Density, elastic constant C11 and shear modulus for a set of crystals that contain cobalt

The following table gives calculated values of density, elastic constant C11 and shear modulus for 14 crystals that contain cobalt. All values were obtained with MACE-MPA-0 in MACE 0.3.16.

```
crystal       structure  density (g/cm³)  C11 (GPa)  shear modulus (GPa)
KYCo2O6          P4/mmm              5.1     195.26                   58
CoNi2Ru2Si10        R3m              5.2     189.07                   25
Al5CoNi4           P4/m              6.0     275.84                   76
CaCoNiAs2         I-4m2              6.2     153.75                   32
Gd2Al4Ga4Co      P4/mmm              6.3     158.43                   59
Al3FeCo4         P4/mmm              6.6     278.79                  107
TiCo          CsCl type              6.7     199.32                   42
Ti2CoMo          P4/mmm              7.2     237.63                   41
Co3Te4            Fd-3m              7.7     160.86                   43
TiCdCo6C2        P4/mmm              8.2     359.92                   87
Co3MoGe4             R3              8.8     242.81                   78
Ta3Co7Mo3           R3m             12.2     340.96                   86
CoCuAgIr           P3m1             12.5     287.34                   57
Mn2Co3Pt3         P-4m2             13.4     277.77                   94
```

In general, the elastic constant C11 increases with the shear modulus, although the correspondence is not strict. Gd2Al4Ga4Co departs from this trend. Its shear modulus is higher than that of Ti2CoMo (59 GPa against 41 GPa), yet its elastic constant C11 is lower (158.43 GPa against 237.63 GPa).